Below are 15 crystals of space group R-3 that contain oxygen. The columns give their elastic constant C33, minimum optical phonon frequency and mean nearest-neighbour distance. These values come from SevenNet-0 calculations in SevenNet.

```
crystal    C33 (GPa)  min. optical phonon at Γ (cm⁻¹)  mean nearest-neighbour distance (Å)
CuAsC2O6         100                           −135.8                               1.4822
Nb3RuO8          342                            −92.8                               2.0516
Ta3RuO8          374                            −74.2                               2.0310
TaSn2BiO6         73                            −72.6                               2.1273
LaTaSn2O6         91                            −53.8                               2.1348
LaCuC2O6          75                            −29.0                               1.5129
TlAgGe2O6         84                             20.3                               2.0332
La3LuO6          139                             65.8                               2.2859
CuSbC2O6          91                             69.2                               1.4955
CuBiC2O6          81                             69.8                               1.5035
SiSn3O8          399                             74.8                               1.9243
Li2IrOsO6        182                             97.8                               1.9465
Lu2YAlO6         191                            114.8                               2.0370
Li2TaPO6         335                            125.0                               1.8023
YAlO3            268                            168.0                               1.9885
```

Of all crystals here, SiSn3O8 has the highest elastic constant C33. Its value is 399 GPa. The lowest elastic constant C33 is that of TaSn2BiO6, at 73 GPa. In this table, the minimum optical phonon frequency and the elastic constant C33 show no clear relation. Split the table by whether the crystals contain copper. The 4 that do have a mean elastic constant C33 of 87 GPa. The rest have 225 GPa. In the phonon table, imaginary frequencies appear with a minus sign. Where one appears, the structure is not stable in this form. These results do not tell us whether every crystal here can be made. Some of them exist only on paper.